**Films with (10-10) faces: surface energy, ionisation energy and minimum direct gap**

The table lists 11 films with (10-10) faces. For each, it gives the surface energy, ionisation energy and minimum direct gap. All values were calculated with PBE in GPAW 26.7.0.

```
crystal            crystal structure    film  surface energy (J/m²)  ionisation energy (eV)  minimum direct gap (eV)
AlN(10-10)                  wurtzite   8.1 Å                  2.115                    5.62                    2.596
BN(10-10)                   wurtzite  19.9 Å                  1.952                    6.41                    4.654
HfSiC2(10-10)                 P6_3mc   8.8 Å                  1.501                    4.51                    0.782
Li3YBi2(10-10)                 P-3m1   8.1 Å                  0.772                    3.56                    0.337
HgSe(10-10)                   P3_221   8.7 Å                  0.381                    5.56                    1.186
Cd6TeSe2S3(10-10)               P31m   6.5 Å                  0.270                    5.79                    1.765
AlInS3(10-10)                    R-3   7.3 Å                  0.180                    6.38                    1.472
LiCl(10-10)                 wurtzite   3.4 Å                  0.145                    7.61                    6.051
HgTe(10-10)                   P3_121  10.9 Å                  0.131                    5.14                    0.930
Hg2SeS(10-10)                 P6_3mc   3.8 Å                  0.112                    5.42                    0.590
CuI(10-10)                  wurtzite  11.1 Å                  0.080                    4.69                    1.429
```

Sort the crystals by surface energy. The minimum direct gap then shows no clear order.